Crystals that contain vanadium and their elastic constant C44, elastic constant C11 and bulk modulus

The table below gives the elastic constant C44, elastic constant C11 and bulk modulus of 15 crystals that contain vanadium. All values come from PET-OMAD-S calculations carried out in UPET.

```
crystal	C44 (GPa)	C11 (GPa)	bulk modulus (GPa)
VCr (CsCl type)	16.30	339.88	209.5
NbVMo2 (F-43m)	42.97	330.73	208.4
BiVO4 (I4_1/a)	46.41	199.56	130.9
V3B3N8 (P-6)	54.71	332.51	211.5
NbV4Si3 (I4/mcm)	78.02	384.95	185.1
V2Al (I4/mmm)	83.76	194.46	143.6
K2TaVO6 (Fm-3m)	107.55	375.52	186.4
Ta4VC5 (I4/mmm)	121.06	520.32	299.2
Ti2VCN2 (I4/mmm)	143.33	536.47	275.0
TaV5N6 (P-62m)	180.68	561.00	313.3
HfTiVN3 (P3m1)	186.33	427.12	260.9
Hf2Ti2VN5 (R-3m)	190.81	450.09	263.3
TaNb3V2N6 (P-62m)	196.84	542.66	304.4
VRh3 (Cu3Au type)	201.35	422.36	267.1
VP (NiAs type)	228.78	238.31	169.1
```

Among these crystals, TaV5N6 has the highest elastic constant C11, 561.00 GPa, and V2Al the lowest, 194.46 GPa. As a rule, though not without exception, the crystals with the higher elastic constant C11 also show the higher bulk modulus. Compare NbV4Si3 with V3B3N8. The elastic constant C11 of NbV4Si3 is higher (384.95 GPa against 332.51 GPa), while its bulk modulus is lower (185.1 GPa against 211.5 GPa).